## Crystals of space group I-4m2 compared by density, volume per atom and band gap

The table lists the density, volume per atom and band gap of 6 crystals of space group I-4m2, calculated with PBE in SIESTA 5.4.2.

\begin{tabular}{lrrr}
\hline
crystal & density (g/cm³) & volume per atom (Å³) & band gap (eV) \\
\hline
B3SbP2 & 4.3 & 14.024 & 0.56 \\
GaSi & 4.7 & 17.413 & 0.00 \\
Ga3SbP2 & 4.5 & 24.091 & 0.33 \\
Hf2WSiO8 & 8.0 & 12.054 & 0.00 \\
NaAgPdH4 & 4.9 & 11.733 & 0.20 \\
Al3SbP2 & 3.1 & 23.956 & 1.08 \\
\hline
\end{tabular}

The band gap shows no steady trend down the group: B3SbP2 0.56 eV, Al3SbP2 1.08 eV, Ga3SbP2 0.33 eV. The density mostly falls as the band gap rises: a larger band gap tends to come with a lower density. The trend fails for NaAgPdH4 against GaSi. With the larger band gap (0.20 eV against 0.00 eV), NaAgPdH4 has the higher density (4.9 g/cm³ against 4.7 g/cm³). Calculated with PBE, band gaps usually come out smaller than measured. With PBE, volumes usually come out slightly above measured ones, densities slightly below.